Table of Young's modulus and elastic constant C12 for crystals that contain zirconium

For 8 crystals that contain zirconium we computed the Young's modulus and elastic constant C12 at the r2SCAN+rVV10 level in the unnamed code. The results are given in the following table.

\begin{tabular}{lrr}
\hline
crystal & Young's modulus (GPa) & C12 (GPa) \\
\hline
ZrC (rock salt) & 418.6 & 109 \\
Sr2ZrTiO6 (P4/mmm) & 274.3 & 128 \\
Ca2ZrTiO6 (P4/mmm) & 258.6 & 149 \\
Lu2Zr2O7 (Fd-3m) & 249.1 & 111 \\
La2Zr2O7 (Fd-3m) & 231.1 & 118 \\
Mg2ZrTiO6 (P4/mmm) & 216.1 & 173 \\
ZrTiSn2O6 (R3m) & 121.2 & 125 \\
ZrSeS (P3m1) & 59.8 & 27 \\
\hline
\end{tabular}

The Young's modulus does not follow the elastic constant C12 in any obvious way here. We can follow one group of the periodic table in the series Mg2ZrTiO6 173 GPa, Ca2ZrTiO6 149 GPa, Sr2ZrTiO6 128 GPa. With each step down, the elastic constant C12 drops. A good pair to compare is ZrC and Lu2Zr2O7. Their elastic constants C12 are close, at 109 GPa and 111 GPa, while their Young's moduli are well apart, at 418.6 GPa and 249.1 GPa. The mean elastic constant C12 is 144 GPa for the group of 4 crystals that contain titanium, against 91 GPa outside that group.